Calculated band gap, mean nearest-neighbour distance and formation energy of crystals of 5 elements

The following table gives band gap, mean nearest-neighbour distance and formation energy for 16 crystals of 5 elements. These are calculated values, obtained with VASP 6.6.1 at the PBE level.

\begin{tabular}{lrrr}
\hline
crystal & band gap (eV) & mean nearest-neighbour distance (Å) & formation energy (eV/atom) \\
\hline
YTaSiGeO8 (I-4m2) & 3.362 & 1.79 & -2.6561 \\
NaLiMg2V2O8 (Amm2) & 3.494 & 1.83 & -2.4935 \\
LuScTaNbO8 (P2) & 3.712 & 1.97 & -3.2032 \\
MgHfTiPbO6 (R3m) & 2.695 & 2.01 & -2.5915 \\
Ba2SrHf2TiO9 (Cmmm) & 2.500 & 2.19 & -3.3036 \\
Zr2Hf2TiWN6 (C2) & 0.000 & 2.21 & -1.4424 \\
Sr4ZrHf2NbO12 (I4/mmm) & 0.000 & 2.22 & -3.1962 \\
BaSrZrPbO6 (Pmmm) & 1.372 & 2.28 & -2.4769 \\
Au2As2TeSe2S3 (Cm) & 0.000 & 2.40 & 0.0383 \\
MgZn4CdSe2S4 (C222) & 1.588 & 2.42 & -0.8339 \\
Ti4Ni4PtSiGe2 (Pm) & 0.000 & 2.44 & -0.6625 \\
Pd4BiAs2PBr4 (P1) & 0.000 & 2.45 & -0.2071 \\
GaIn5SbAs4P (Pm) & 0.000 & 2.62 & -0.1991 \\
MgCdHg2Te3S (Amm2) & 0.000 & 2.70 & -0.4187 \\
CsRbSnBr2Cl4 (I-4m2) & 2.030 & 2.81 & -1.4627 \\
Sr2Pb2Bi2AsCl3 (Cm) & 0.231 & 2.99 & -1.0733 \\
\hline
\end{tabular}

Sr2Pb2Bi2AsCl3 shows the largest mean nearest-neighbour distance in the table, at 2.99 Å, whilst YTaSiGeO8 shows the smallest, at 1.79 Å. A larger mean nearest-neighbour distance tends to go with a higher formation energy, although not in every case. Compare CsRbSnBr2Cl4 with Au2As2TeSe2S3: mean nearest-neighbour distance 2.81 Å against 2.40 Å, formation energy -1.4627 eV/atom against 0.0383 eV/atom. Here the larger mean nearest-neighbour distance comes with a lower formation energy, contrary to the tendency. Zr2Hf2TiWN6 and Sr4ZrHf2NbO12 are almost level on mean nearest-neighbour distance, at 2.21 Å and 2.22 Å, yet the formation energy is -1.4424 eV/atom for the one and -3.1962 eV/atom for the other.